**Single layers: effective electron mass, mean nearest-neighbour distance and effective hole mass**

The table below lists the effective electron mass, mean nearest-neighbour distance and effective hole mass of 9 single layers, all calculated with PBE in CP2K 2026.2.

```json
[
  {"crystal": "GeSnBi4Te8", "electron mass (mₑ)": 0.10, "mean nearest-neighbour distance (Å)": 3.085, "hole mass (mₑ)": 0.659},
  {"crystal": "InBi2SbSe6", "electron mass (mₑ)": 0.19, "mean nearest-neighbour distance (Å)": 2.841, "hole mass (mₑ)": 0.734},
  {"crystal": "ZrHfSe4", "electron mass (mₑ)": 0.31, "mean nearest-neighbour distance (Å)": 2.692, "hole mass (mₑ)": 0.178},
  {"crystal": "CdSnSe2", "electron mass (mₑ)": 0.33, "mean nearest-neighbour distance (Å)": 2.675, "hole mass (mₑ)": 0.687},
  {"crystal": "In4Se3S", "electron mass (mₑ)": 0.20, "mean nearest-neighbour distance (Å)": 2.640, "hole mass (mₑ)": 4.227},
  {"crystal": "GeSe", "electron mass (mₑ)": 0.33, "mean nearest-neighbour distance (Å)": 2.560, "hole mass (mₑ)": 1.736},
  {"crystal": "InBCO", "electron mass (mₑ)": 0.52, "mean nearest-neighbour distance (Å)": 1.903, "hole mass (mₑ)": 0.383},
  {"crystal": "ScBCO", "electron mass (mₑ)": 1.03, "mean nearest-neighbour distance (Å)": 1.833, "hole mass (mₑ)": 0.426},
  {"crystal": "GaBCO", "electron mass (mₑ)": 0.48, "mean nearest-neighbour distance (Å)": 1.771, "hole mass (mₑ)": 0.401}
]
```

The largest mean nearest-neighbour distance in the table belongs to GeSnBi4Te8 (3.085 Å), and the smallest to GaBCO (1.771 Å). Taken across the table, the crystals with the larger mean nearest-neighbour distance mostly show the smaller effective electron mass. Compare ZrHfSe4 and In4Se3S. Although ZrHfSe4 has the larger mean nearest-neighbour distance (2.692 Å, with 2.640 Å for In4Se3S), its effective electron mass is larger, at 0.31 mₑ against 0.20 mₑ.